Crystals that contain scandium: density, bulk modulus, elastic constant C44 and Young's modulus

For 10 crystals that contain scandium, SevenNet calculations at the SevenNet-0 level give the density, bulk modulus, elastic constant C44 and Young's modulus shown below.

```
crystal,density (g/cm³),bulk modulus (GPa),C44 (GPa),Young's modulus (GPa)
Sc2Os2O7 (Fd-3m),7.8,207,66.5,191.61
ScIn3O6 (R3),6.2,156,56.3,151.04
Sc2FeBiO6 (R3),5.9,144,58.1,145.78
Sc3GaInN5 (R3m),5.7,188,66.2,182.29
Sc2AlGa3In2O12 (R3),5.6,163,59.1,175.99
ScTe (NiAs type),5.6,64,42.6,63.59
ScGaN2 (P3m1),4.5,143,47.8,136.33
ScAl2GaN4 (P3m1),3.9,177,64.7,203.09
ScAl3O6 (R3),3.9,203,104.3,272.46
Mg4ScAlO7 (P6_3/mmc),3.1,135,51.0,149.43
```

By and large, the crystals with the higher elastic constant C44 are also those with the higher bulk modulus. Compare Sc2FeBiO6 with ScIn3O6. With 58.1 GPa, Sc2FeBiO6 has the higher elastic constant C44 (against 56.3 GPa), yet its bulk modulus of 144 GPa is lower than the 156 GPa of ScIn3O6. Elastic constant C44 ranges from 42.6 GPa for ScTe to 104.3 GPa for ScAl3O6.